## Calculated values: band gap, density and mean nearest-neighbour distance of crystals of space group P4mm

Below, 8 crystals of space group P4mm with their band gap, density and mean nearest-neighbour distance, each value calculated at the PBE+U level in SIESTA 5.4.2.

\begin{tabular}{lrrr}
\hline
crystal & band gap (eV) & density (g/cm³) & mean nearest-neighbour distance (Å) \\
\hline
SrTi2SnO6 & 1.935 & 5.256 & 2.104 \\
CuPb2H4BrClO4 & 1.408 & 5.330 & 1.540 \\
CuPb2H4Br2O4 & 1.460 & 5.533 & 1.555 \\
Ba2TiPbO6 & 0.532 & 6.812 & 2.172 \\
ZrTiPb2O6 & 2.497 & 7.611 & 2.076 \\
PbZrO3 & 2.251 & 7.682 & 2.167 \\
TiSnPb2O6 & 1.922 & 8.023 & 2.085 \\
HfTiPb2O6 & 2.528 & 8.822 & 2.098 \\
\hline
\end{tabular}

In this set, mean nearest-neighbour distance does not follow density in any clear way. The mean nearest-neighbour distance of Ba2TiPbO6 is the largest in the set (2.172 Å), and that of CuPb2H4BrClO4 is the smallest (1.540 Å).